## Net spin moment per atom and Fermi velocity for crystals of two elements

Below are the net spin moment per atom and Fermi velocity of 14 crystals of two elements, as calculated using LDA (VWN) in FLEUR MaX-R8.1. Before these calculations, all structures had been relaxed using rev-vdW-DF2. The mean atomic mass is not a calculated result: it follows directly from the chemical formula.

| crystal | structure | mean atomic mass (u) | net moment per atom (μB) | mean Fermi velocity (×10⁵ m/s) |
|---|---|---|---|---|
| MnTe2 | CdI2 type | 103.4 | 0.924 | 3.57 |
| FeI2 | CdI2 type | 103.2 | 1.331 | 0.85 |
| CrTe2 | P-3m1 | 102.4 | 0.796 | 4.90 |
| FeBr2 | CdI2 type | 71.9 | 1.333 | 1.09 |
| CrSe2 | CdI2 type | 70.0 | 0.721 | 3.40 |
| VSe2 | CdI2 type | 69.6 | 0.000 | 2.99 |
| NiCl2 | fluorite | 43.2 | 0.666 | 1.75 |
| FeCl2 | fluorite | 42.2 | 1.333 | 0.51 |
| FeCl2 | R-3m | 42.2 | 1.333 | 1.38 |
| FeCl2 | CdI2 type | 42.2 | 1.333 | 1.38 |
| FeCl2 | P-3m1 | 42.2 | 1.333 | 1.37 |
| MnS2 | R-3m | 39.7 | 0.899 | 2.42 |
| CrS2 | CdI2 type | 38.7 | 0.682 | 2.41 |
| NiO | rock salt | 37.3 | 0.000 | 4.12 |

For Fermi velocity, the extremes are CrTe2 at 4.90 ×10⁵ m/s and FeCl2 (fluorite) at 0.51 ×10⁵ m/s, the former being the highest and the latter the lowest in the table. There is a general tendency for the net spin moment per atom to be smaller where the Fermi velocity is higher. Compare MnTe2 with NiCl2: Fermi velocity 3.57 ×10⁵ m/s against 1.75 ×10⁵ m/s, net spin moment per atom 0.924 μB against 0.666 μB. Here the higher Fermi velocity comes with a larger net spin moment per atom, contrary to the tendency.